Calculations with PBE+D3 in Quantum ESPRESSO 7.5 give the electron affinity and minimum direct gap of the 6 sheets that contain iodine listed here. The crystal structures had been relaxed with PBE+D3(BJ) before these calculations.

```
crystal,form,electron affinity (eV),minimum direct gap (eV)
CdGeI4,3 layers,3.968,2.330
BiSbI6,2 layers,3.920,2.248
MgPb3I8,2 layers,3.573,2.583
LaIO,2 layers,3.118,3.344
BiI3,2 layers,3.925,2.470
CdI2,3 layers,3.947,2.454
```

On the whole, the crystals whose electron affinity is larger are those whose minimum direct gap is smaller. One counterexample is CdI2, whose electron affinity of 3.947 eV is larger than that of BiSbI6 (3.920 eV), although its minimum direct gap, 2.454 eV, is larger than the 2.248 eV of BiSbI6.